**A table of density and formation energy for crystals of space group P-3m1 that contain antimony**

The following table collects density and formation energy for 14 crystals of space group P-3m1 that contain antimony. These are calculated values, obtained with PET-OMat-S using UPET.

<table>
<tr><th>crystal</th><th>density (g/cm³)</th><th>formation energy (eV/atom)</th></tr>
<tr><td>MnCrSb2</td><td>7.10</td><td>0.0344</td></tr>
<tr><td>FeHgSb2</td><td>9.33</td><td>0.1498</td></tr>
<tr><td>Bi2SbSe3</td><td>7.80</td><td>-0.1263</td></tr>
<tr><td>Cs3Sb2Cl9</td><td>3.16</td><td>-1.6180</td></tr>
<tr><td>SrCd2Sb2</td><td>5.86</td><td>-0.5016</td></tr>
<tr><td>CrFeSb2</td><td>7.74</td><td>0.0603</td></tr>
<tr><td>LaAl2Sb2</td><td>5.31</td><td>-0.3577</td></tr>
<tr><td>NiCuSb2</td><td>8.11</td><td>-0.1457</td></tr>
<tr><td>CaZn2Sb2</td><td>5.26</td><td>-0.4395</td></tr>
<tr><td>CaCd2Sb2</td><td>5.72</td><td>-0.4527</td></tr>
<tr><td>Bi2SbTe3</td><td>7.98</td><td>-0.0350</td></tr>
<tr><td>YMn2Sb2</td><td>6.02</td><td>-0.2580</td></tr>
<tr><td>GdMn2Sb2</td><td>6.73</td><td>-0.2656</td></tr>
<tr><td>VWSb2</td><td>9.25</td><td>0.3705</td></tr>
</table>

Of all the crystals listed, FeHgSb2 has the highest density, at 9.33 g/cm³. The lowest density belongs to Cs3Sb2Cl9, at 3.16 g/cm³. Crystals with a higher formation energy tend to have a higher density as well. We should not read too much into this tendency. For MnCrSb2 the formation energy is 0.0344 eV/atom and for NiCuSb2 it is -0.1457 eV/atom, so MnCrSb2 has the higher formation energy. Its density, however, is lower, at 7.10 g/cm³ against 8.11 g/cm³. Likewise, CrFeSb2 has a higher formation energy than Bi2SbTe3 (0.0603 eV/atom and -0.0350 eV/atom), and still its density is lower, at 7.74 g/cm³ for CrFeSb2 and 7.98 g/cm³ for Bi2SbTe3.